## Computed ionisation energy, band gap and electron affinity of films with (010) faces

The table below lists the ionisation energy, band gap and electron affinity of 12 films with (010) faces, all calculated with PBEsol in CP2K 2026.2. Structure relaxation was done separately with r2SCAN before the calculations shown here.

| crystal | crystal structure | film | ionisation energy (eV) | band gap (eV) | electron affinity (eV) |
|---|---|---|---|---|---|
| HfGeO4(010) | Cmmm | 9.9 Å | 6.92 | 0.949 | 5.975 |
| Ge2SiN4(010) | P2_1/m | 4.5 Å | 6.04 | 0.533 | 5.508 |
| MgZn2O3(010) | Imm2 | 14.5 Å | 6.25 | 1.488 | 4.765 |
| HgP4(010) | P2_1/c | 10.4 Å | 5.04 | 0.429 | 4.615 |
| Al3SbPN(010) | Cm | 3.6 Å | 5.59 | 1.724 | 3.868 |
| Al2Se3(010) | Cc | 6.7 Å | 5.88 | 2.042 | 3.837 |
| Al2In3As3P2(010) | Cm | 4.1 Å | 5.43 | 1.816 | 3.617 |
| MgHf2O5(010) | Cmcm | 10.3 Å | 7.06 | 3.492 | 3.570 |
| Mg3SnPb2Se6(010) | C2/m | 12.4 Å | 4.29 | 0.743 | 3.543 |
| Sc4InN5(010) | Immm | 4.5 Å | 3.97 | 0.975 | 2.996 |
| Li5AlO4(010) | Pmmn | 12.8 Å | 4.91 | 3.315 | 1.591 |
| ScTaO4(010) | P-1 | 15.3 Å | 3.70 | 2.749 | 0.949 |

The electron affinity and the ionisation energy broadly move together here, with a larger electron affinity typically paired with a higher ionisation energy. One exception to this is HgP4(010), which has a larger electron affinity than MgHf2O5(010) (4.615 eV against 3.570 eV), yet its ionisation energy of 5.04 eV is lower than the 7.06 eV of MgHf2O5(010). Of all the crystals in the table, HfGeO4(010) has the largest electron affinity at 5.975 eV, while ScTaO4(010) has the smallest at 0.949 eV.